Calculated band gaps for crystals of space group I-4m2

This table covers 11 crystals of space group I-4m2. Its columns hold the band gaps, which we obtain from PBE calculations in VASP 6.6.1. The structures come from an earlier relaxation with PBEsol. The mean atomic mass does not come from the calculations. It follows from the formula.

```
crystal    band gap (eV)  mean atomic mass (u)
LaNbSi2O8            2.4                  34.7
Hf2TiSiO8            3.8                  46.7
Al2BAs3              0.8                  48.3
Ga2BAs3              0.5                  62.5
SiGe5                0.4                  65.2
BaGaCuP2             0.0                  66.5
SiGe9                0.3                  68.2
In2BAs3              0.0                  77.5
GeSn                 0.0                  95.7
GeBiSbSe4            0.0                 102.8
Ga2GeTe4             0.0                 103.2
```

We follow one element down its group in Al2BAs3 0.8 eV, Ga2BAs3 0.5 eV, In2BAs3 0.0 eV. The band gap falls at every step. Crystals with a higher mean atomic mass mostly have a smaller band gap.

Compare Hf2TiSiO8 and LaNbSi2O8. The mean atomic mass of Hf2TiSiO8 is higher, 46.7 u against 34.7 u, but its band gap is larger: 3.8 eV against 2.4 eV. Splitting the table, we find a mean band gap of 1.7 eV among the 4 crystals that contain silicon and 0.2 eV among the remaining ones.